# Computed band gap and maximum zone-centre phonon frequency without LO shift for crystals of three elements

We calculated the band gap and maximum zone-centre phonon frequency without LO shift of 6 crystals of three elements with r2SCAN+D4, using the unnamed code, and collect the results here.

| crystal | structure | band gap (eV) | max. phonon at Γ, no LO shift (cm⁻¹) |
|---|---|---|---|
| Cd4SeS3 | P-43m | 1.4 | 281 |
| In2SeS | P-6m2 | 1.0 | 279 |
| RbCdF3 | cubic perovskite | 4.0 | 429 |
| Al3InAs4 | P-43m | 1.9 | 372 |
| SrMg2O3 | Immm | 4.1 | 570 |
| Li4PH | I4_1/a | 1.6 | 911 |

The band gap is largest for SrMg2O3, with 4.1 eV, and smallest for In2SeS, with 1.0 eV. The maximum zone-centre phonon frequency without LO shift and the band gap tend to move in the same direction here, so crystals with a higher maximum zone-centre phonon frequency without LO shift generally have a larger band gap. One exception is Li4PH, with a maximum zone-centre phonon frequency without LO shift of 911 cm⁻¹ and a band gap of 1.6 eV, compared with RbCdF3, with a maximum zone-centre phonon frequency without LO shift of 429 cm⁻¹ and a band gap of 4.0 eV. Its maximum zone-centre phonon frequency without LO shift is higher, but its band gap is smaller.